Overview of Young's modulus and elastic constant C12 in crystals that contain ruthenium

Each of the 11 crystals that contain ruthenium in the table was calculated with PET-OMat-S in UPET, and the columns give the resulting Young's modulus and elastic constant C12.

| crystal | Young's modulus (GPa) | C12 (GPa) |
|---|---|---|
| RuMo5N6 (P-3m1) | 454.81 | 211.5 |
| MnRu (CsCl type) | 271.07 | 182.0 |
| AlNiRhRu (F-43m) | 217.52 | 178.8 |
| Ti2Ta2NiRu5 (P4mm) | 242.48 | 170.7 |
| NiRu2Si6 (I4/mmm) | 86.10 | 141.5 |
| Ir3RuSn4 (R3) | 135.33 | 139.2 |
| Co6Cu5Ru3 (P3m1) | 212.74 | 133.6 |
| Ir2RuSi6 (I4/mmm) | 127.30 | 129.1 |
| NiPd2RuGe2 (P-4m2) | 103.48 | 126.9 |
| LiIn2Ru (Heusler) | 97.35 | 79.2 |
| La2FeRuSi2 (P-4m2) | 85.85 | 56.4 |

The highest Young's modulus in the table belongs to RuMo5N6 (454.81 GPa), the lowest to La2FeRuSi2 (85.85 GPa). Crystals with a higher Young's modulus mostly have a higher elastic constant C12 as well, though not without exception. Against this tendency, Ir2RuSi6 combines a higher Young's modulus than NiRu2Si6 (127.30 GPa against 86.10 GPa) with an elastic constant C12 that is lower (129.1 GPa against 141.5 GPa). For the 3 crystals that contain silicon, the mean Young's modulus comes to 99.75 GPa. The remaining crystals average 216.85 GPa. In Young's modulus, NiRu2Si6 and La2FeRuSi2 are close, at 86.10 GPa and 85.85 GPa, yet in elastic constant C12 they are well apart, at 141.5 GPa and 56.4 GPa.

Whether each of these crystals can be made is not shown by calculations of this kind. Some of them exist only on paper.